**Density, mean nearest-neighbour distance and density of states near the Fermi level of crystals of space group Pnnm**

The density, mean nearest-neighbour distance and density of states near the Fermi level of 9 crystals of space group Pnnm were calculated with PBE in GPAW, and the results are collected in the following table.

```
crystal	density (g/cm³)	mean nearest-neighbour distance (Å)	DOS within 0.2 eV of the Fermi level (states/eV per atom)
TaMoN2	12.088	2.20	0.5
NiPb2	10.836	2.64	0.6
CuAuSn2	9.549	2.72	0.3
Co2C	7.830	1.90	0.9
AuSe2	7.291	2.46	0.5
CoSe2	6.936	2.40	0.7
AgAs2	6.185	2.55	0.3
Ge2Sn	6.050	2.65	0.5
RuB4	5.816	1.80	0.2
```

The mean nearest-neighbour distance ranges from 1.80 Å for RuB4 to 2.72 Å for CuAuSn2. Within this set, the density gives no useful indication of the mean nearest-neighbour distance.